We calculated the density and mean nearest-neighbour distance of 9 crystals that contain germanium. The method was rev-vdW-DF2, and the program was VASP. The mean atomic mass needs no calculation. The formula fixes it.

```
crystal,structure,density (g/cm³),mean atomic mass (u),mean nearest-neighbour distance (Å)
Ge2C3,R3m,5.30,36,1.807
TiCuGe2O5,P3m1,4.48,37,1.963
Ge3C2,R3m,5.39,48,1.990
Ge3Se4S2,P-3m1,5.03,66,2.535
VGe2Sb,R3m,6.63,79,2.595
Sc2GeTe2Se2,R3m,5.04,82,2.723
Ge2SnTeSe2,P3m1,5.84,92,2.813
GeI2,CdI2 type,5.07,109,3.018
Lu2MnGeTe5,P3m1,7.01,124,2.930
```

GeI2 has the largest mean nearest-neighbour distance in the table, 3.018 Å. Ge2C3 has the smallest, 1.807 Å. The table shows a trend. When the mean nearest-neighbour distance is larger, the mean atomic mass is mostly higher too. Lu2MnGeTe5 and GeI2 are a counterexample. With 3.018 Å against 2.930 Å, GeI2 has the larger mean nearest-neighbour distance. But its mean atomic mass is lower: 109 u, against 124 u for Lu2MnGeTe5.